The table lists 12 point defects in crystals that contain carbon with their distance to the site's neighbours, substitution energy and change in volume per atom, all calculated with SevenNet-0 in SevenNet 0.13.0.

\begin{tabular}{lrrrrr}
\hline
crystal & crystal structure & defect & mean distance to neighbours (Å) & substitution energy (eV) & change in volume (\%) \\
\hline
TaNb2CN2 & P3m1 & Pb-doped, cell of 24 atoms & 2.4541 & 4.6 & 2.72 \\
HfTi2CN2 & Imm2 & Sn-doped, cell of 30 atoms & 2.3026 & 5.3 & 2.01 \\
ZrVC2 & R-3m & Ta-doped, cell of 28 atoms & 2.1962 & -0.5 & 1.94 \\
WMoC & I-4m2 & P-doped, cell of 30 atoms & 2.3300 & 1.4 & 1.57 \\
SiC & wurtzite & B-doped, cell of 36 atoms & 2.0039 & 1.6 & 1.39 \\
Si7C & R3 & As-doped, cell of 32 atoms & 2.0066 & 0.2 & 0.95 \\
Hf2CN & R-3m & B-doped, cell of 28 atoms & 2.3267 & 1.0 & 0.90 \\
Hf2SiC & Imm2 & B-doped, cell of 32 atoms & 2.0490 & -0.6 & 0.88 \\
C & Ia-3 & B-doped, cell of 32 atoms & 1.6391 & 1.6 & 0.77 \\
Si5SnC6 & P3m1 & B-doped, cell of 48 atoms & 2.1125 & 0.3 & 0.35 \\
HfTiC2 & P4/mmm & F-doped, cell of 32 atoms & 2.3998 & -3.8 & 0.11 \\
TiNbCN & R3m & Mn-doped, cell of 28 atoms & 2.2127 & 3.1 & -0.47 \\
\hline
\end{tabular}

Knowing the distance to the site's neighbours of a crystal in this set says little about its change in volume per atom. The defects are neutral, and their energies are for atoms exchanged with the pure elements.